**Calculated minimum direct gaps of crystals of three elements**

Using HSE06@PBE in GPAW, we calculated the minimum direct gaps of 7 crystals of three elements, and the results are collected in the table below. The crystal structures had already been relaxed with PBEsol before these calculations were made. The mean atomic mass in the table is not a calculated result, but follows directly from each formula.

```
crystal,minimum direct gap (eV),mean atomic mass (u)
Zn2As2O7 (C2/m),4.158,36
SnSO4 (Pnma),5.364,36
Ag2SiF6 (Fm-3m),4.794,40
NaAgCl2 (P4/mmm),4.797,50
KAgBr2 (P-3m1),3.691,77
TaAgS3 (Pnma),1.397,77
CsCdBr3 (cubic perovskite),2.317,97
```

No crystal in the table has a minimum direct gap above that of SnSO4, which comes to 5.364 eV, and none falls below that of TaAgS3, at 1.397 eV. On the whole, crystals with a higher mean atomic mass have a smaller minimum direct gap, though the rule is not strict. The trend is not without exceptions. The mean atomic mass of NaAgCl2 is higher than that of Zn2As2O7, 50 u compared with 36 u, but the minimum direct gap of NaAgCl2 is larger: 4.797 eV against 4.158 eV.